We calculated the mean nearest-neighbour distance and minimum direct gap of 8 crystals of space group Immm with r2SCAN+rVV10 in the unnamed code. The results are collected in the table below. Unlike the other columns, the mean atomic mass is fixed by the formula and needs no calculation.

| crystal | mean nearest-neighbour distance (Å) | minimum direct gap (eV) | mean atomic mass (u) |
|---|---|---|---|
| Mg2ZnO3 | 2.095 | 4.43 | 27 |
| Sc4AlN5 | 2.172 | 1.16 | 28 |
| Sc4GaN5 | 2.199 | 1.21 | 32 |
| Sc4InN5 | 2.232 | 1.19 | 36 |
| YSc4N5 | 2.245 | 0.86 | 34 |
| Pb3SeS2 | 2.975 | 0.56 | 127 |
| Rb2NiTe2 | 2.976 | 1.00 | 97 |
| Pb3Se2S | 3.011 | 0.57 | 135 |

Among these crystals, the mean nearest-neighbour distance ranges from 2.095 Å for Mg2ZnO3 to 3.011 Å for Pb3Se2S. In general, the mean atomic mass is higher where the mean nearest-neighbour distance is larger, although there are exceptions. The tendency does not hold for YSc4N5 and Sc4InN5. For YSc4N5, the mean nearest-neighbour distance is 2.245 Å and the mean atomic mass is 34 u. For Sc4InN5, they are 2.232 Å and 36 u. So YSc4N5 has the larger mean nearest-neighbour distance but the lower mean atomic mass. Consider the series Sc4AlN5 2.172 Å, Sc4GaN5 2.199 Å, Sc4InN5 2.232 Å. One element is replaced by the next one down the same group, and each time the mean nearest-neighbour distance increases.